# Calculated degree of spin polarisation near the Fermi level, maximum atomic spin moment and density of states near the Fermi level of crystals of space group Fmm2

The table lists the degree of spin polarisation near the Fermi level, maximum atomic spin moment and density of states near the Fermi level of 10 crystals of space group Fmm2, calculated with PBE in CP2K 2026.2. The geometries come from a prior relaxation with PBEsol. The mean atomic mass is taken from the formulas. It is not an output of the calculations.

| crystal | degree of spin polarisation (%) | mean atomic mass (u) | max. spin moment of an atom (μB) | DOS within 0.2 eV of the Fermi level (states/eV per atom) |
|---|---|---|---|---|
| Cs2OsBr3Cl3 | 100.0 | 89 | 1.465 | 0.6 |
| Fe3PtB2 | 19.7 | 64 | 2.297 | 0.5 |
| Rb2OsBr3Cl3 | 99.9 | 79 | 1.468 | 0.6 |
| Fe3NiB2 | 13.2 | 41 | 2.165 | 0.6 |
| MnFe3B2 | 9.3 | 41 | 1.896 | 0.7 |
| Tl2OsBr3Cl3 | 99.2 | 105 | 1.401 | 0.5 |
| FeCoNi2B2 | 38.2 | 42 | 2.106 | 0.9 |
| Fe3PdB2 | 20.3 | 49 | 2.358 | 0.5 |
| K2OsBr3Cl3 | 99.7 | 68 | 1.457 | 0.5 |
| Na2OsBr3Cl3 | 99.3 | 65 | 1.460 | 0.5 |

The degree of spin polarisation near the Fermi level is highest for Cs2OsBr3Cl3, at 100.0 %, and lowest for MnFe3B2, at 9.3 %. A higher mean atomic mass mostly goes with a higher degree of spin polarisation near the Fermi level, though not in every case.

Fe3PtB2 runs against this trend: its mean atomic mass is higher than that of FeCoNi2B2 (64 u against 42 u), yet its degree of spin polarisation near the Fermi level is lower (19.7 % against 38.2 %). Fe3PtB2 and Na2OsBr3Cl3 have nearly the same mean atomic mass, 64 u and 65 u, but their degree of spin polarisation near the Fermi level differs clearly, 19.7 % against 99.3 %. Averaged over the 5 crystals that contain iron, the degree of spin polarisation near the Fermi level is 20.1 %, against 99.6 % for the rest.